## Point defects in crystals that contain sulfur: change in volume per atom and density of states near the Fermi level

This table holds calculated change in volume per atom and density of states near the Fermi level for 7 point defects in crystals that contain sulfur. The calculations used r2SCAN+D3(BJ) and were run in the unnamed plane-wave code.

| crystal | crystal structure | defect | change in volume (%) | DOS within 0.4 eV of the Fermi level (states/eV per atom) |
|---|---|---|---|---|
| NbS2 | CdI2 type | 12.5% Se | 2.0 | 0.52 |
| NbWSe2S2 | Pm | 12.5% P | -0.2 | 0.48 |
| NbWMo2S8 | P-6m2 | In-doped, cell of 48 atoms | 1.8 | 0.30 |
| Hf3Te2S4 | P3m1 | Nb-doped, cell of 36 atoms | -1.2 | 0.27 |
| TaW3Te2S6 | P3m1 | As-doped, cell of 36 atoms | -1.3 | 0.25 |
| Hf2TeSeS2 | P3m1 | Lu-doped, cell of 24 atoms | -0.3 | 0.20 |
| TaMo3S8 | P-6m2 | 3.12% N | -0.4 | 0.17 |

NbS2 with 12.5% Se has the highest density of states near the Fermi level in the table, at 0.52 states/eV per atom. TaMo3S8 with 3.12% N has the lowest, at 0.17 states/eV per atom. A higher density of states near the Fermi level tends to go with a larger change in volume per atom. This is a tendency, not a strict rule. Nb-doped Hf3Te2S4 and Lu-doped Hf2TeSeS2 go against this tendency. Nb-doped Hf3Te2S4 has the higher density of states near the Fermi level of the two (0.27 states/eV per atom against 0.20 states/eV per atom). Yet its change in volume per atom is smaller: -1.2 % against -0.3 %. Splitting the table, the 3 crystals that contain niobium average 0.43 states/eV per atom in density of states near the Fermi level. The others average 0.22 states/eV per atom.